# Distance to the site's neighbours and change in volume per atom across point defects in crystals that contain titanium

Here are 10 point defects in crystals that contain titanium with their distance to the site's neighbours and change in volume per atom. The values come from PET-OMAD-S calculations run in UPET 0.3.1.

| crystal | crystal structure | defect | mean distance to neighbours (Å) | change in volume (%) |
|---|---|---|---|---|
| LaTi3Si4 | Pm | 25% Sb | 2.870 | 6.345 |
| TiTaAl6 | Cmmm | V-doped, cell of 32 atoms | 2.773 | -0.982 |
| Ti2Si3Ge | C2 | 8.33% As | 2.712 | 0.658 |
| Ti3AlC | Pm-3m | Pb-doped, cell of 40 atoms | 2.996 | 0.750 |
| TiMo3CN3 | P3m1 | 16.7% W | 2.100 | 0.409 |
| TiAg | P4/nmm | 6.25% Hf | 2.890 | 0.977 |
| Ti2N | rutile | 12.5% Hf | 2.162 | 3.406 |
| Hf2Ti3N5 | C2/m | 16.7% Zr | 2.221 | 0.203 |
| Ti2TaNbRu4 | P4/mmm | Bi-doped, cell of 32 atoms | 2.787 | 1.160 |
| TiTa2NbC4 | P2/m | 25% B | 2.239 | 2.173 |

LaTi3Si4 with 25% Sb has the largest change in volume per atom in the table (6.345 %), and V-doped TiTaAl6 has the smallest change in volume per atom (-0.982 %). As far as this table goes, the distance to the site's neighbours doesn't follow the change in volume per atom in any consistent way.